The table lists the transverse speed of sound and band gap of 11 crystals of space group P-4m2. All values were calculated with WC in SIESTA 5.4.2.

| crystal | transverse speed of sound (km/s) | band gap (eV) |
|---|---|---|
| SiGe3 | 3.30 | 0.19 |
| In4Sb3P | 2.02 | 0.00 |
| MgCdO2 | 2.30 | 1.00 |
| In2BiAs | 1.68 | 0.00 |
| GaAlP2 | 3.89 | 1.47 |
| GaInP2 | 2.96 | 0.90 |
| HgCdSe2 | 1.32 | 0.00 |
| Ga3CuP2Se2 | 2.78 | 0.42 |
| MgZnO2 | 2.95 | 1.95 |
| SiSn3 | 2.29 | 0.00 |
| TlCuTe2 | 1.49 | 0.00 |

In general, a higher transverse speed of sound goes with a larger band gap, with some exceptions. The tendency does not hold for SiGe3 and MgCdO2. Although the transverse speed of sound of SiGe3 is higher (3.30 km/s against 2.30 km/s), its band gap is smaller (0.19 eV against 1.00 eV).